The following table gives the mean nearest-neighbour distance, density of states near the Fermi level, net spin moment per atom and density of 6 crystals of space group R-3m, as calculated with PBEsol in VASP 6.6.1.

```
crystal	mean nearest-neighbour distance (Å)	DOS within 0.2 eV of the Fermi level (states/eV per atom)	net moment per atom (μB)	density (g/cm³)
MnAgO2	2.00	0.5	0.56	7.2
ScMnC2	2.10	0.5	0.45	5.2
Fe6GeAs	2.42	0.7	1.23	9.0
CrMoC2	2.08	0.6	0.39	7.7
CoGe	2.43	0.8	0.09	8.9
Zr2FePd3	2.68	1.1	0.26	9.5
```

The density was highest for Zr2FePd3, at 9.5 g/cm³, and lowest for ScMnC2, at 5.2 g/cm³. A tendency was apparent for the density to be higher in crystals whose density of states near the Fermi level was higher. This did not hold for CoGe and Fe6GeAs. The density of states near the Fermi level of CoGe, 0.8 states/eV per atom, exceeded that of Fe6GeAs, 0.7 states/eV per atom, but the density of CoGe was lower, at 8.9 g/cm³ against 9.0 g/cm³.